### Films with (010) faces: surface energy and mean nearest-neighbour distance

Listed here are 11 films with (010) faces together with their surface energy and mean nearest-neighbour distance. The values were computed with r2SCAN in the unnamed code.

| crystal | crystal structure | film | surface energy (J/m²) | mean nearest-neighbour distance (Å) |
|---|---|---|---|---|
| CuWO4(010) | P2/c | 5.5 Å | 0.40 | 1.8561 |
| MgZnO2(010) | C2/m | 6.0 Å | 1.99 | 1.9873 |
| Ba3IrO6(010) | C2/m | 12.0 Å | 0.77 | 2.1403 |
| Cu4Pd(010) | I4/m | 3.7 Å | 1.75 | 2.4780 |
| TaWSi4(010) | Cmmm | 8.0 Å | 2.26 | 2.5275 |
| TiAl5Ru6(010) | Cmmm | 12.7 Å | 2.42 | 2.5688 |
| AgSbSe(010) | Pnma | 10.7 Å | 0.37 | 2.5779 |
| WMo(010) | Imma | 4.4 Å | 3.15 | 2.5789 |
| Ga4CdBi4S(010) | R3m | 6.6 Å | 0.38 | 2.6295 |
| Zn2CdHg2Te5(010) | Imm2 | 8.9 Å | 0.21 | 2.6957 |
| Sc2Nb2AgAu(010) | Cm | 6.1 Å | 1.56 | 2.7170 |

Within this set, the mean nearest-neighbour distance gives no clear indication of the surface energy. Although Zn2CdHg2Te5(010) and Sc2Nb2AgAu(010) are close in mean nearest-neighbour distance, at 2.6957 Å and 2.7170 Å, their surface energy is 0.21 J/m² and 1.56 J/m² respectively. The largest mean nearest-neighbour distance in the table is that of Sc2Nb2AgAu(010), at 2.7170 Å, and the smallest is that of CuWO4(010), at 1.8561 Å.